The table below lists the Fermi velocity and elastic constant C33 of 9 crystals that contain niobium, calculated with PBE in CP2K 2026.2.

```
crystal,structure,mean Fermi velocity (×10⁵ m/s),C33 (GPa)
NbAl,P4/mmm,5.13,210.4
NbTeF2,P4/mmm,4.44,235.6
NbSeF2,P4/mmm,4.67,281.6
Nb3W,P4/mmm,5.43,287.0
NbSiC2,P-4m2,3.41,307.8
NbW2,I4/mmm,7.97,424.1
TiNbPC,P4/mmm,5.84,433.7
HfNbC2,P4/mmm,7.07,600.0
TaNbN2,P-6m2,4.38,797.8
```

- At the top of the elastic constant C33 range sits TaNbN2 with 797.8 GPa. At the bottom is NbAl with 210.4 GPa.
- In this set, knowing the Fermi velocity of a crystal says little about its elastic constant C33.
- With a Fermi velocity of 4.44 ×10⁵ m/s for NbTeF2 and 4.38 ×10⁵ m/s for TaNbN2, the two are close in Fermi velocity. Their elastic constants C33, 235.6 GPa and 797.8 GPa, are not.